The table below lists the band gap, effective hole mass, volume per atom and density of 7 crystals that contain aluminium, all calculated with revPBE+D3(BJ) in VASP.

```
crystal,structure,band gap (eV),hole mass (mₑ),volume per atom (Å³),density (g/cm³)
Al4As3P,P-43m,1.341,0.281,21.728,3.47
Al4AsP3,P-43m,1.255,0.334,20.473,2.80
Al2Ga3InP6,P3m1,1.096,0.354,20.721,3.77
Al3Sb2As,Imm2,1.054,0.209,26.445,4.18
Al2TeSe,R3m,0.906,0.309,26.679,4.05
Al2Ga3InN6,P3m1,0.830,0.598,11.748,5.44
Al2SbAs,R3m,0.609,0.216,25.449,4.09
```

Here volume per atom and effective hole mass pull in opposite directions. Where the volume per atom is larger, the effective hole mass is usually smaller. Compare Al2TeSe with Al2SbAs. Al2TeSe has a larger volume per atom, 26.679 Å³ against 25.449 Å³, and still its effective hole mass, at 0.309 mₑ, is larger than that of Al2SbAs, at 0.216 mₑ.